## Computed density, volume per atom and elastic constant C44 across crystals that contain hafnium

For 17 crystals that contain hafnium, the density, volume per atom and elastic constant C44 were calculated with SevenNet-0 using SevenNet, and the table gives the results.

| crystal | structure | density (g/cm³) | volume per atom (Å³) | C44 (GPa) |
|---|---|---|---|---|
| ZrHfGe2O8 | I-4 | 7.0 | 10.685 | 66 |
| HfZn2 | cubic Laves | 10.3 | 16.588 | 29 |
| HfCd2SnO6 | R3 | 7.9 | 13.022 | 71 |
| Hf2TiP2O | I4/mmm | 8.3 | 16.048 | 45 |
| BaHfO2 | R3m | 7.0 | 20.505 | 23 |
| Hf3Co3Si2Ge | P-62m | 10.5 | 14.767 | 72 |
| Zr3HfO8 | R-3m | 7.1 | 11.254 | 134 |
| HfTiPb2O6 | Fm-3m | 9.1 | 13.405 | 43 |
| Hf2GaC | P6_3/mmc | 10.9 | 16.692 | 48 |
| ZrHfPb2O6 | R3m | 8.7 | 14.956 | 38 |
| ZrHfSnO6 | P3m1 | 7.9 | 11.312 | 141 |
| Zr4HfSe10 | I4/m | 6.2 | 23.731 | 12 |
| MgHfZnSnO6 | R3 | 6.8 | 11.737 | 73 |
| Hf2SeN2 | P-3m1 | 10.2 | 15.088 | 50 |
| ZrHfTa2Nb2V2C8 | R3m | 9.5 | 11.116 | 133 |
| HfNbB2 | R-3m | 9.1 | 13.379 | 138 |
| Sr2HfRuO6 | P4/mmm | 6.8 | 13.453 | 60 |

The elastic constant C44 ranges from 12 GPa for Zr4HfSe10 to 141 GPa for ZrHfSnO6. In most pairs, the crystal with the higher elastic constant C44 has the smaller volume per atom. Compare HfNbB2 with ZrHfGe2O8: the elastic constant C44 is 138 GPa against 66 GPa, while the volume per atom is 13.379 Å³ against 10.685 Å³, so HfNbB2 has the larger volume per atom despite the higher elastic constant C44. These calculations say nothing about whether each crystal can be made, and some of them exist only on paper.